### Calculated minimum direct gap and effective hole mass of crystals that contain arsenic

Calculations with TASK in VASP gave the minimum direct gap and effective hole mass listed here for 13 crystals that contain arsenic. All calculations use crystal structures relaxed previously with r2SCAN.

| crystal | structure | minimum direct gap (eV) | hole mass (mₑ) |
|---|---|---|---|
| Na3AsS4 | I-42m | 3.357 | 2.426 |
| Al3As2P | I-4m2 | 2.825 | 0.333 |
| Al2InAsP2 | Cm | 2.619 | 0.335 |
| Ga7As3P4 | R3m | 1.853 | 0.250 |
| AlGa5As2P4 | P3m1 | 1.764 | 0.248 |
| MgInAsSe | R3m | 1.675 | 0.228 |
| MgSiSbAs | I2_12_12_1 | 1.653 | 0.273 |
| AlIn5As3P3 | P3m1 | 1.442 | 0.207 |
| GaIn2As2P | I-4m2 | 1.080 | 0.150 |
| AlGa3Sb2As2 | Cmm2 | 1.001 | 0.146 |
| Al2GaSbAs2 | P3m1 | 0.763 | 0.244 |
| Al5Ga3Sb4As4 | Cm | 0.729 | 0.223 |
| In6AsN5 | P31m | 0.336 | 0.132 |

A larger effective hole mass is, as a rule, accompanied by a larger minimum direct gap. Al2GaSbAs2 departs from this pattern relative to AlIn5As3P3. Its effective hole mass is larger, 0.244 mₑ against 0.207 mₑ, while its minimum direct gap is smaller, 0.763 eV against 1.442 eV. Of all entries, Na3AsS4 has the largest minimum direct gap (3.357 eV) and In6AsN5 the smallest (0.336 eV).